**Computed formation energy and maximum atomic spin moment for a set of crystals that contain zinc**

For 14 crystals that contain zinc, the formation energy and maximum atomic spin moment were computed with PBE+U using VASP, and the results are collected in the following table. The mean atomic mass in the table is not a calculated result but follows from the chemical formula.

| crystal | mean atomic mass (u) | formation energy (eV/atom) | max. spin moment of an atom (μB) |
|---|---|---|---|
| Sr2MnZn2F12 (P-1) | 34.64 | -3.144 | 2.97 |
| Eu2ZnSiP (Cmc2_1) | 85.67 | -0.599 | 6.71 |
| Ta2V2Zn2O9 (P-3c1) | 49.24 | -2.613 | 2.63 |
| Gd3ZnGe2 (Pnma) | 113.73 | -0.682 | 7.03 |
| Zn3CrNi3O8 (C2/m) | 36.81 | -1.532 | 2.12 |
| Gd2Zn2Cu5 (R-3m) | 84.78 | -0.212 | 7.01 |
| Zn2NiMoO6 (R3) | 38.14 | -1.721 | 1.79 |
| Na2ZnFeF7 (Ima2) | 27.29 | -2.804 | 4.43 |
| Rb3ZnFe2F9 (P6_3/mmc) | 40.30 | -2.786 | 3.78 |
| Rb4Mn3ZnF12 (Im-3m) | 40.00 | -2.973 | 4.67 |
| Mn2ZnGe2O7 (P-42_1m) | 36.04 | -1.926 | 4.66 |
| CaZnNiF6 (P-31c) | 30.90 | -3.070 | 1.84 |
| Eu10Zn3AlRu6 (R3) | 117.46 | 0.097 | 6.79 |
| Na2ZnCrF7 (Imma) | 26.94 | -2.952 | 2.92 |

- The formation energies range from -3.144 eV/atom for Sr2MnZn2F12 to 0.097 eV/atom for Eu10Zn3AlRu6.
- When the crystals are compared in pairs, the one with the higher formation energy usually also has the higher mean atomic mass.
- A counterexample is Zn3CrNi3O8, whose formation energy (-1.532 eV/atom) is higher than that of Ta2V2Zn2O9 (-2.613 eV/atom) but whose mean atomic mass (36.81 u) is lower than the value for Ta2V2Zn2O9 (49.24 u).
- A mean formation energy of -2.955 eV/atom is obtained for the 6 crystals that contain fluorine, compared with -1.149 eV/atom for the others.